The table below lists the electron affinity and minimum direct gap of 7 films with (001) faces that contain oxygen. All values were calculated with r2SCAN+D3(BJ) in the unnamed code.

| crystal | crystal structure | film | electron affinity (eV) | minimum direct gap (eV) |
|---|---|---|---|---|
| SiO2(001) | rutile | 9.4 Å | 3.600 | 3.4 |
| CO2(001) | P4_12_12 | 8.5 Å | 3.104 | 6.5 |
| Na2Be2O3(001) | P2_1/c | 9.8 Å | 1.188 | 3.8 |
| Ag2CO3(001) | P2_1/m | 9.8 Å | 5.060 | 1.6 |
| LaSbO4(001) | Pbcn | 7.7 Å | 3.674 | 2.8 |
| SnO2(001) | rutile | 9.7 Å | 5.568 | 1.3 |
| Ag2SeO4(001) | Fddd | 9.4 Å | 5.328 | 1.3 |

Of all the crystals in the table, SnO2(001) has the largest electron affinity, 5.568 eV, and Na2Be2O3(001) has the smallest, 1.188 eV. There is a tendency here: a larger minimum direct gap usually goes along with a smaller electron affinity. The trend is not followed by CO2(001) and Na2Be2O3(001). The minimum direct gap of CO2(001) is larger (6.5 eV, against 3.8 eV for Na2Be2O3(001)), while the electron affinity of CO2(001), at 3.104 eV, is larger than the 1.188 eV of Na2Be2O3(001).